Listed below are the transverse speed of sound and density of 13 crystals that contain tin. The values were calculated with the unnamed plane-wave code at the PBEsol level.

| crystal | transverse speed of sound (km/s) | density (g/cm³) |
|---|---|---|
| CdAg2SnTe3S (Cc) | 1.519 | 5.917 |
| CoCuAuSn (Pmmm) | 2.021 | 12.492 |
| CoCuSn4 (P4/mmm) | 2.072 | 8.164 |
| CdSn4S5 (I4) | 2.126 | 5.388 |
| Ni2SnBi (P-3m1) | 2.167 | 10.426 |
| Sn3TeSe2 (C2/c) | 2.168 | 6.377 |
| PbSnS2 (P4/mmm) | 2.216 | 6.541 |
| Ti3SnC (Pm-3m) | 2.642 | 6.165 |
| Ni5Sn (R32) | 2.700 | 9.702 |
| SnSF2 (P4/mmm) | 2.967 | 3.713 |
| SiGe3Sn2N8 (Pm) | 3.309 | 5.345 |
| BaSnO3 (cubic perovskite) | 3.662 | 7.209 |
| Ge3Sn3N8 (R-3m) | 4.040 | 7.025 |

The highest transverse speed of sound is found for Ge3Sn3N8 (4.040 km/s), the lowest for CdAg2SnTe3S (1.519 km/s). The density and the transverse speed of sound of the listed crystals do not appear to be correlated in any clear way. CdSn4S5 and SiGe3Sn2N8 have nearly the same density (5.388 g/cm³ and 5.345 g/cm³) but clearly different transverse speeds of sound (2.126 km/s and 3.309 km/s).